The table lists 13 crystals that contain tin with their elastic constant C13, density and bulk modulus. All values were calculated with PET-MAD-S 1.6 in UPET.

| crystal | structure | C13 (GPa) | density (g/cm³) | bulk modulus (GPa) |
|---|---|---|---|---|
| SiGe4SnN8 | R3m | 92.31 | 6.417 | 236.3 |
| ZnSnO3 | R-3 | 99.06 | 6.763 | 170.1 |
| Sn3N4 | P31c | 82.97 | 5.756 | 118.9 |
| Hg3Pt2Sn | R3m | 82.51 | 13.660 | 91.3 |
| Si7Sn | I-42m | 55.79 | 3.010 | 79.3 |
| CuAgSn | I4/mmm | 68.99 | 8.718 | 78.3 |
| Si6GeSn | R3m | 40.06 | 3.382 | 77.5 |
| Si3Sn | P3m1 | 32.86 | 3.575 | 71.6 |
| Si3Ge9Sn4 | P3m1 | 30.69 | 4.970 | 57.4 |
| Sc2SnSe4 | I-4m2 | 19.41 | 4.924 | 57.3 |
| GeSn2Pb | P-4m2 | 34.66 | 6.384 | 43.2 |
| SiSn3Pb | R3m | 26.47 | 5.902 | 42.6 |
| Ge2SnPb3 | P3m1 | 28.15 | 7.196 | 42.1 |

The elastic constant C13 ranges from 19.41 GPa for Sc2SnSe4 to 99.06 GPa for ZnSnO3. In most cases, the crystal with the higher elastic constant C13 also has the higher bulk modulus. Some pairs break this pattern.

GeSn2Pb and Si3Ge9Sn4 go against this tendency. GeSn2Pb has the higher elastic constant C13 of the two (34.66 GPa against 30.69 GPa). Yet its bulk modulus is lower (43.2 GPa against 57.4 GPa). For the 3 crystals that contain lead, the elastic constant C13 averages 29.76 GPa. For all others it averages 60.47 GPa.